Each row of the table belongs to one of 6 crystals that contain arsenic and gives bulk modulus, estimated Vickers hardness and mean nearest-neighbour distance, calculated with SevenNet-0 in SevenNet.

```json
[
  {"crystal": "Al4As3P (Amm2)", "bulk modulus (GPa)": 77, "estimated Vickers hardness (GPa)": 5.55, "mean nearest-neighbour distance (Å)": 2.43},
  {"crystal": "GaIn4As4P (Imm2)", "bulk modulus (GPa)": 47, "estimated Vickers hardness (GPa)": 3.07, "mean nearest-neighbour distance (Å)": 2.60},
  {"crystal": "Al2In3AsP4 (Cm)", "bulk modulus (GPa)": 64, "estimated Vickers hardness (GPa)": 4.40, "mean nearest-neighbour distance (Å)": 2.46},
  {"crystal": "In2AsP (Pmm2)", "bulk modulus (GPa)": 49, "estimated Vickers hardness (GPa)": 3.38, "mean nearest-neighbour distance (Å)": 2.60},
  {"crystal": "In6AsP5 (C222)", "bulk modulus (GPa)": 56, "estimated Vickers hardness (GPa)": 4.17, "mean nearest-neighbour distance (Å)": 2.58},
  {"crystal": "AlIn2SbAs2 (P3m1)", "bulk modulus (GPa)": 46, "estimated Vickers hardness (GPa)": 2.43, "mean nearest-neighbour distance (Å)": 2.60}
]
```

The bulk modulus and the mean nearest-neighbour distance tend to move in opposite directions: a crystal whose bulk modulus is higher usually has a smaller mean nearest-neighbour distance.